For 11 crystals of space group P-3m1, the formation energy, volume per atom and minimum direct gap are given in the following table. The values were obtained from calculations with r2SCAN+D3(BJ) in the unnamed plane-wave code. Unlike the other values, the mean atomic mass is not a calculated result. It is taken from the formula.

\begin{tabular}{lrrrr}
\hline
crystal & formation energy (eV/atom) & volume per atom (Å³) & mean atomic mass (u) & minimum direct gap (eV) \\
\hline
AlInCu2O4 & -1.70 & 11.6 & 42 & 1.86 \\
ScGaCu2O4 & -2.03 & 11.7 & 38 & 2.12 \\
ScGaAu2O4 & -1.87 & 12.8 & 72 & 2.13 \\
ScInCu2O4 & -1.96 & 13.0 & 44 & 1.61 \\
LuInCu2O4 & -1.95 & 13.9 & 60 & 1.39 \\
WMoS4 & -1.03 & 17.9 & 68 & 1.57 \\
Mg2SnS3 & -1.28 & 19.7 & 44 & 1.91 \\
ScGaAu2S4 & -1.00 & 21.0 & 80 & 1.28 \\
AlInCu2Se4 & -0.43 & 23.7 & 73 & 1.14 \\
ScGaAu2Se4 & -0.75 & 24.3 & 103 & 0.43 \\
ZrSnSe4 & -1.01 & 25.9 & 88 & 1.29 \\
\hline
\end{tabular}

- The highest formation energy in the table is found for AlInCu2Se4 (-0.43 eV/atom), and the lowest formation energy for ScGaCu2O4 (-2.03 eV/atom).
- As a rule, crystals with a higher formation energy are seen to have a larger volume per atom as well, although there are exceptions.
- Not all crystals follow the trend, as AlInCu2O4 and ScInCu2O4 show. The formation energy is higher for AlInCu2O4 (-1.70 eV/atom versus -1.96 eV/atom), but the volume per atom of AlInCu2O4, 11.6 Å³, is smaller than that of ScInCu2O4, 13.0 Å³.
- The table can be split into the 5 crystals that contain oxygen and the rest. The mean formation energy is -1.90 eV/atom for the first group and -0.92 eV/atom for the second.
- The series ScGaAu2O4 -1.87 eV/atom, ScGaAu2S4 -1.00 eV/atom, ScGaAu2Se4 -0.75 eV/atom shows what happens when one element is moved down its group of the periodic table: the formation energy increases at every step.